# Calculated volume per atom and density for crystals of two elements

This table holds calculated volume per atom and density for 10 crystals of two elements. The calculations used PBEsol and were run in Quantum ESPRESSO 7.5. I did not calculate the mean atomic mass. It comes directly from the chemical formula.

| crystal | structure | volume per atom (Å³) | density (g/cm³) | mean atomic mass (u) |
|---|---|---|---|---|
| NiRu2 | P4/nmm | 12.44 | 11.61 | 87 |
| CoNi3 | P6_3/mmc | 10.41 | 9.37 | 59 |
| PdTe2 | CdI2 type | 24.00 | 8.34 | 121 |
| La2Sb | I4/mmm | 31.46 | 7.03 | 133 |
| ZrTe2 | C2/m | 28.52 | 6.72 | 115 |
| ZnGa2 | fluorite | 17.74 | 6.39 | 68 |
| CrC2 | P6_222 | 6.96 | 6.05 | 25 |
| TeSe5 | P1 | 25.20 | 5.74 | 87 |
| Rb3Sb | Fm-3m | 41.66 | 3.77 | 95 |
| Si11Ge3 | R3m | 20.56 | 3.04 | 38 |

Of the crystals in the table, Rb3Sb has the largest volume per atom, at 41.66 Å³, and CrC2 has the smallest volume per atom, at 6.96 Å³. Where the volume per atom is larger, the mean atomic mass is mostly higher too. The tendency does not hold for Rb3Sb and PdTe2. With 41.66 Å³ against 24.00 Å³, Rb3Sb has the larger volume per atom, but its mean atomic mass, 95 u, is lower than that of PdTe2, 121 u. The same kind of exception appears when I compare Si11Ge3 with NiRu2. The volume per atom of Si11Ge3 is 20.56 Å³ and that of NiRu2 is 12.44 Å³, so Si11Ge3 has the larger volume per atom. Even so, the mean atomic mass of Si11Ge3 (38 u) is lower than that of NiRu2 (87 u).